## Calculated Debye temperature, estimated Vickers hardness and bulk modulus of crystals that contain nitrogen

For 9 crystals that contain nitrogen, the Debye temperature, estimated Vickers hardness and bulk modulus were calculated with MACE-MPA-0 using MACE. The results are collected in the following table.

```
crystal,elastic Debye temperature (K),estimated Vickers hardness (GPa),bulk modulus (GPa)
Ga3BP3N (Amm2),384.21,5.47,65.60
Al2GaBP3N (Amm2),476.32,6.21,82.00
AlGa3P2N2 (Pm),424.00,6.70,85.49
Al3P2N (Pm),554.02,7.12,105.39
Al2PN (P3m1),602.16,8.21,117.95
Al3BP2N2 (P-4m2),693.40,10.60,125.59
SiGeSn4N8 (Pm),363.29,5.83,139.44
AlGaInN3 (Cc),559.93,13.02,162.22
AlGaB2N4 (Cm),895.65,19.71,224.84
```

A higher Debye temperature mostly goes together with a higher estimated Vickers hardness in this table. Not every pair follows the trend, however. Ga3BP3N has a higher Debye temperature than SiGeSn4N8, with 384.21 K compared with 363.29 K, but its estimated Vickers hardness of 5.47 GPa is lower than the 5.83 GPa of SiGeSn4N8. Al3P2N and AlGaInN3 differ little in Debye temperature, with 554.02 K and 559.93 K respectively, but considerably in estimated Vickers hardness, with 7.12 GPa and 13.02 GPa.